# Calculated effective electron masses for crystals of space group C2/m

Calculations with PBE in CP2K gave the effective electron masses of 8 crystals of space group C2/m shown in the table. Crystal structures were relaxed with PBEsol before these calculations. The column for mean atomic mass is computed from the formula alone.

```
crystal	electron mass (mₑ)	mean atomic mass (u)
CdSnO3	0.12	55.8
Rb5KF6	0.48	48.4
ScIn2Cu3O6	0.62	46.8
ScGa2Cu3O6	0.58	39.3
Sc3InN4	0.37	38.2
Ga2O3	0.23	37.5
ScAl2Cu3O6	0.68	32.1
Mg3Zn2O5	0.29	28.4
```

The largest value of effective electron mass belongs to ScAl2Cu3O6 (0.68 mₑ), the smallest to CdSnO3 (0.12 mₑ). There is no evident relation between mean atomic mass and effective electron mass among these crystals. Mean effective electron mass: 0.63 mₑ for the 3 crystals that contain copper, 0.30 mₑ for the rest. In the series ScAl2Cu3O6 0.68 mₑ, ScGa2Cu3O6 0.58 mₑ, ScIn2Cu3O6 0.62 mₑ, one element is replaced by the next heavier member of its group. Effective electron mass does not change monotonically.